Using CP2K 2026.2 with LDA, the ionisation energy and minimum direct gap were calculated for 6 sheets that contain oxygen, and the table below gives the values. The crystal structures had been relaxed beforehand with rev-vdW-DF2.

| crystal | form | ionisation energy (eV) | minimum direct gap (eV) |
|---|---|---|---|
| Tl4O3 | 2 layers | 4.8 | 1.036 |
| TiGeO3 | 2 layers | 5.5 | 1.708 |
| V2PbO6 | 2 layers | 7.8 | 1.937 |
| AgPb4ClO4 | 2 layers | 5.6 | 2.350 |
| MoO3 | single layer | 8.7 | 2.458 |
| PbSeO3 | 2 layers | 6.1 | 3.080 |

- Where the minimum direct gap is larger, the ionisation energy is mostly higher too.
- Compared with V2PbO6, AgPb4ClO4 has the larger minimum direct gap (2.350 eV against 1.937 eV). Even so, its ionisation energy is lower: 5.6 eV against 7.8 eV.
- Of all the entries, PbSeO3 reaches the largest minimum direct gap and Tl4O3 the smallest minimum direct gap, at 3.080 eV and 1.036 eV respectively.